## Calculated minimum direct gaps for crystals of space group P4/nmm that contain fluorine

Using FLEUR with LDA (VWN), minimum direct gaps were calculated for 7 crystals of space group P4/nmm that contain fluorine. The table gives the results. The crystal structures were relaxed beforehand with PBEsol. Unlike the other columns, the mean atomic mass needs no calculation, only the formula.

\begin{tabular}{lrr}
\hline
crystal & mean atomic mass (u) & minimum direct gap (eV) \\
\hline
SrClF & 47.36 & 5.6 \\
CaClF & 31.51 & 5.4 \\
SrBrF & 62.17 & 4.9 \\
LaOF & 57.97 & 4.6 \\
BaBrF & 78.74 & 4.6 \\
SrIF & 77.84 & 4.1 \\
BaIF & 94.41 & 3.7 \\
\hline
\end{tabular}

In general, the minimum direct gap falls as the mean atomic mass rises, with a few departures. SrClF and CaClF go against this: SrClF has the higher mean atomic mass (47.36 u against 31.51 u), yet its minimum direct gap is larger, 5.6 eV against 5.4 eV. At 5.6 eV, the minimum direct gap of SrClF is the largest in the set, while BaIF sits at the bottom with 3.7 eV. Down one group of the periodic table the minimum direct gap goes down step by step: SrClF 5.6 eV, SrBrF 4.9 eV, SrIF 4.1 eV.